For 10 crystals of space group Pm that contain nitrogen we calculated the minimum optical phonon frequency, bulk modulus and lattice parameter b with MACE-MPA-0, using MACE 0.3.16, and collected the results in the table below.

| crystal | min. optical phonon at Γ (cm⁻¹) | bulk modulus (GPa) | b (Å) |
|---|---|---|---|
| Sc3Al3Ga2N8 | 113 | 152 | 3.30 |
| La8Se3S3N4 | 36 | 57 | 4.08 |
| Y2GaInN4 | 76 | 100 | 3.71 |
| TiTaWN3 | 104 | 336 | 2.90 |
| NbV2CN2 | 49 | 270 | 2.84 |
| AlGa5Sb3N3 | 29 | 23 | 3.20 |
| Sc2AlGa3N6 | 64 | 205 | 3.09 |
| GaB2AsN4 | 138 | 181 | 2.84 |
| Zr4HfAlN6 | 99 | 241 | 3.20 |
| Al2B2PN3 | 187 | 156 | 3.01 |

As a rule, the bulk modulus is lower where the lattice parameter b is larger. This is a tendency, not a strict law. Zr4HfAlN6 and Al2B2PN3 go against this tendency. Zr4HfAlN6 has the larger lattice parameter b of the two (3.20 Å against 3.01 Å), yet its bulk modulus (241 GPa) is higher than that of Al2B2PN3 (156 GPa).